We consider here 15 crystals that contain magnesium, whose volume per atom, shear modulus and band gap were computed with PBEsol in GPAW and are listed in the table that follows. The mean atomic mass depends only on the formula and is therefore not a calculated quantity. It should be borne in mind that such calculations say nothing about whether every one of these crystals can be synthesised. Some are purely hypothetical.

```
crystal                    volume per atom (Å³)  shear modulus (GPa)  mean atomic mass (u)  band gap (eV)
MgO (zinc blende)                         12.01                   45                    20          3.483
Mg4SiSnO8 (F-43m)                         10.45                   81                    27          3.129
Mg3ZnS2O2 (Cmmm)                          13.74                   63                    29          2.158
Mg2TeS (Cm)                               27.35                   13                    52          1.931
MgTiO3 (cubic perovskite)                 11.04                   91                    24          1.676
MgZnCd2Se4 (Pm)                           26.03                   17                    79          1.070
MgSc4ZnS8 (F-43m)                         20.60                   29                    38          0.875
MgHg2S3 (I-4m2)                           24.51                   16                    87          0.526
MgCoF4 (Cmmm)                             11.28                   41                    27          0.229
Mg2AgAu (Heusler)                         17.39                   33                    88          0.000
MgFeF4 (Cmmm)                             11.55                   33                    26          0.000
Mg3CuO4 (Pm-3m)                            9.31                  110                    25          0.000
MgRu2 (cubic Laves)                       15.56                   36                    75          0.000
LuMg3Sc2 (P-3m1)                          23.30                   28                    56          0.000
SrMgSi (P4/nmm)                           25.21                   33                    47          0.000
```

- The shear modulus and the volume per atom broadly move in opposite directions: where the one is higher, the other is usually smaller.
- Compare Mg3ZnS2O2 with MgCoF4: the shear modulus is higher for Mg3ZnS2O2 (63 GPa, against 41 GPa), whereas the volume per atom is larger (13.74 Å³, against 11.28 Å³).
- A mean shear modulus of 78 GPa is found for the 5 crystals that contain oxygen, and one of 28 GPa for the remaining crystals.
- No crystal in the table exceeds Mg3CuO4 in shear modulus (110 GPa), and none falls below Mg2TeS (13 GPa).